Computed substitution energy and maximum gap near the Fermi level across phosphorus-doped crystals

The table below lists the substitution energy and maximum gap near the Fermi level of 10 phosphorus-doped crystals, calculated with r2SCAN in GPAW.

| crystal | crystal structure | defect | substitution energy (eV) | max. gap near the Fermi level (eV) |
|---|---|---|---|---|
| Si3As4 | P-43m | P-doped, cell of 28 atoms | -0.1 | 0.635 |
| SiGe | Cm | P-doped, cell of 36 atoms | 0.4 | 0.624 |
| Al2Se3 | R3 | P-doped, cell of 40 atoms | 1.0 | 1.785 |
| ZnTe | wurtzite | P-doped, cell of 36 atoms | 1.2 | 1.885 |
| MgZn5Te3S3 | P3m1 | P-doped, cell of 36 atoms | 2.0 | 1.570 |
| Sn2SeO3 | R-3m | P-doped, cell of 24 atoms | 2.3 | 0.883 |
| Si5SnC6 | R3 | P-doped, cell of 48 atoms | 2.5 | 2.593 |
| MgHgSe2 | R3m | P-doped, cell of 28 atoms | 2.6 | 0.825 |
| SiC | wurtzite | P-doped, cell of 48 atoms | 3.5 | 2.425 |
| BN | zinc blende | P-doped, cell of 54 atoms | 7.1 | 4.126 |

Substitution energy ranges from -0.1 eV for P-doped Si3As4 up to 7.1 eV for P-doped BN. Where substitution energy is higher, maximum gap near the Fermi level is usually larger too. One exception: P-doped MgHgSe2 has the higher substitution energy (2.6 eV against 1.2 eV for P-doped ZnTe), yet its maximum gap near the Fermi level (0.825 eV) is smaller than that of P-doped ZnTe (1.885 eV). Comparing P-doped Sn2SeO3 with P-doped Al2Se3 gives another exception. The substitution energy is higher for P-doped Sn2SeO3 (2.3 eV, compared with 1.0 eV for P-doped Al2Se3), yet the maximum gap near the Fermi level of P-doped Sn2SeO3 is smaller (0.883 eV, compared with 1.785 eV for P-doped Al2Se3). Each defect is neutral, and its energy is given for atoms exchanged with the pure elements.